The table lists 9 point defects in crystals that contain antimony together with their maximum atomic spin moment and substitution energy. All values were calculated with PBE+D3(BJ) in GPAW.

| crystal | crystal structure | defect | max. spin moment of an atom (μB) | substitution energy (eV) |
|---|---|---|---|---|
| Sb2SeSI2 | P2_1/m | Ti-doped, cell of 24 atoms | 0.65 | -1.245 |
| VSbSe4 | P-6m2 | Ti-doped, cell of 24 atoms | 1.03 | -1.096 |
| BiSb3Te6 | Cm | Ti-doped, cell of 30 atoms | 0.69 | -0.947 |
| BiSbTe3 | R3m | Ti-doped, cell of 35 atoms | 0.64 | -0.519 |
| SbSeI | Pnma | S-doped, cell of 24 atoms | 0.13 | -0.194 |
| Sb2TeSeS | R3m | Si-doped, cell of 35 atoms | 0.16 | 0.280 |
| VSbS4 | P-6m2 | Hg-doped, cell of 24 atoms | 0.48 | 1.135 |
| BiSbBr6 | R3 | Si-doped, cell of 32 atoms | 0.25 | 1.474 |
| SbSI | Pnma | As-doped, cell of 24 atoms | 0.13 | 1.717 |

The maximum atomic spin moment and the substitution energy are roughly opposed here. A larger maximum atomic spin moment generally comes with a lower substitution energy. Si-doped BiSbBr6 and S-doped SbSeI run against this tendency. Although Si-doped BiSbBr6 has the larger maximum atomic spin moment (0.25 μB, compared with 0.13 μB for S-doped SbSeI), its substitution energy of 1.474 eV is higher than the -0.194 eV of S-doped SbSeI. All defects here carry no charge. The energies refer to exchange of atoms with the pure elements.